Each of the 12 crystals that contain nitrogen below appears with its mean nearest-neighbour distance and density, computed with PET-OMat-S in UPET.

| crystal | structure | mean nearest-neighbour distance (Å) | density (g/cm³) |
|---|---|---|---|
| CoSnN2 | P3m1 | 2.0140 | 6.522 |
| ZrV4N5 | I4/mmm | 2.0216 | 6.290 |
| ScGa3In2N6 | Cm | 2.0263 | 5.766 |
| Ga2In3N5 | Cm | 2.0314 | 6.460 |
| TiTaN2 | P-6 | 2.0618 | 9.627 |
| NbV2N3 | P-3m1 | 2.0930 | 6.869 |
| ZrNbCrN3 | I4mm | 2.0948 | 7.073 |
| ZrTi2WN4 | P2/m | 2.1485 | 8.546 |
| TaNbN2 | C2/m | 2.1545 | 11.373 |
| Ta2W4CN5 | P3m1 | 2.1978 | 15.489 |
| Zr2HfTiN4 | C2/m | 2.2229 | 8.435 |
| ZrHfN2 | P4mm | 2.2548 | 10.389 |

Crystals with a higher density mostly have a larger mean nearest-neighbour distance as well. One case against the tendency: CoSnN2, with a higher density than ScGa3In2N6 (6.522 g/cm³ against 5.766 g/cm³), has a mean nearest-neighbour distance of 2.0140 Å, which is smaller than the 2.0263 Å of ScGa3In2N6. TiTaN2 and ZrNbCrN3 also depart from the tendency. The density of TiTaN2 is higher (9.627 g/cm³ versus 7.073 g/cm³), but its mean nearest-neighbour distance of 2.0618 Å is smaller than the 2.0948 Å of ZrNbCrN3. The density ranges from 5.766 g/cm³ for ScGa3In2N6 to 15.489 g/cm³ for Ta2W4CN5. Some of these crystals exist only on paper, and calculations like these cannot tell which of them can be made.